# Point defects in crystals that contain nitrogen: outward shift of the neighbours, maximum shift of a host atom and density of states near the Fermi level

The table below lists the outward shift of the neighbours, maximum shift of a host atom and density of states near the Fermi level of 8 point defects in crystals that contain nitrogen, all calculated at the r2SCAN level with the unnamed plane-wave code.

```
crystal    crystal structure                                               defect  mean outward shift of neighbours (Å)  max. shift of a host atom (Å)  DOS within 0.4 eV of the Fermi level (states/eV per atom)
Ti4C3N                 Pm-3m                          N vacancy, cell of 31 atoms                                 0.101                          0.101                                                       0.25
Hf2Ti3N5              I4/mmm  N vacancy (next to 5 Hf and 1 Ti), cell of 49 atoms                                 0.017                          0.058                                                       0.39
TiNbCN                   R3m                         Nb vacancy, cell of 27 atoms                                 0.048                          0.145                                                       0.27
Ti2N                P4_2/mnm                          N vacancy, cell of 23 atoms                                 0.030                          0.068                                                       0.56
ZrHf2TiN4               C2/m                         Zr vacancy, cell of 31 atoms                                 0.062                          0.155                                                       0.28
CrMoCN                 P-6m2                    C-on-N antisite, cell of 32 atoms                                -0.001                          0.011                                                       0.37
Nb4WCN4                 P3m1           Nb vacancy (site 2 of 4), cell of 39 atoms                                 0.081                          0.237                                                       0.14
HfNbCN                   R3m                         Hf vacancy, cell of 27 atoms                                 0.079                          0.178                                                       0.24
```

On the whole, crystals with a higher density of states near the Fermi level have a smaller outward shift of the neighbours, though the tendency is not without exceptions. The tendency does not hold for the N vacancy in Ti2N and the C-on-N antisite in CrMoCN. Although the density of states near the Fermi level of the N vacancy in Ti2N is higher (0.56 states/eV per atom as against 0.37 states/eV per atom), its outward shift of the neighbours of 0.030 Å is larger than the -0.001 Å of the C-on-N antisite in CrMoCN. The outward shift of the neighbours ranges from -0.001 Å for the C-on-N antisite in CrMoCN to 0.101 Å for the N vacancy in Ti4C3N.